# Maximum zone-centre phonon frequency without LO shift and density of crystals that contain aluminium

Calculated values of maximum zone-centre phonon frequency without LO shift and density for 21 crystals that contain aluminium are collected in the table. The calculations used LDA in CP2K 2026.2. The mean atomic mass needs no calculation of the crystal, since the formula fixes it.

| crystal | structure | max. phonon at Γ, no LO shift (cm⁻¹) | density (g/cm³) | mean atomic mass (u) |
|---|---|---|---|---|
| AlIn3Sb3P | R3m | 356 | 5.3 | 95.96 |
| AlGa7Sb8 | Pmm2 | 330 | 5.5 | 93.07 |
| Al2InSb3 | Imm2 | 316 | 4.9 | 89.01 |
| AlSbAsP | P3m1 | 481 | 4.0 | 63.66 |
| GaAlAs2 | Pmc2_1 | 368 | 4.6 | 61.64 |
| AlGa2SbP2 | P3m1 | 406 | 4.3 | 58.36 |
| Al2SbP | P3m1 | 417 | 3.6 | 51.67 |
| Al4Se3S | P3m1 | 473 | 3.4 | 47.11 |
| AlCo | CsCl type | 347 | 6.6 | 42.96 |
| Al2CdSnO6 | P-3m1 | 839 | 5.7 | 38.11 |
| Al2Co | P-3m1 | 355 | 4.9 | 37.63 |
| TiAl | P4/mmm | 318 | 4.1 | 37.42 |
| YAlN2 | P4/mmm | 630 | 5.1 | 35.98 |
| AlGa2N3 | P3m1 | 763 | 5.3 | 34.74 |
| Y2ScAlO6 | P-6m2 | 854 | 4.7 | 34.57 |
| VAl3 | I4/mmm | 396 | 3.9 | 32.97 |
| YAlO3 | Imma | 776 | 5.6 | 32.78 |
| Al2GaN3 | Immm | 662 | 5.4 | 27.62 |
| Al2CoO4 | spinel | 780 | 4.6 | 25.27 |
| Al2CO | P-6m2 | 775 | 3.4 | 20.49 |
| Al2O3 | R3m | 850 | 3.8 | 20.39 |

At the top of the range, Y2ScAlO6 reaches a maximum zone-centre phonon frequency without LO shift of 854 cm⁻¹. At the bottom stands Al2InSb3 with 316 cm⁻¹. The mean atomic mass and the maximum zone-centre phonon frequency without LO shift tend to move in opposite directions: a crystal whose mean atomic mass is higher usually has a lower maximum zone-centre phonon frequency without LO shift.

Against the trend, the maximum zone-centre phonon frequency without LO shift of AlSbAsP (481 cm⁻¹) is higher than that of TiAl (318 cm⁻¹), even though the mean atomic mass of AlSbAsP is higher, 63.66 u against 37.42 u. Al2CdSnO6 and TiAl have nearly the same mean atomic mass, 38.11 u and 37.42 u, yet clearly different values of maximum zone-centre phonon frequency without LO shift: 839 cm⁻¹ and 318 cm⁻¹. Taking the 6 crystals that contain oxygen as one group, their mean maximum zone-centre phonon frequency without LO shift is 812 cm⁻¹, against 441 cm⁻¹ for the rest.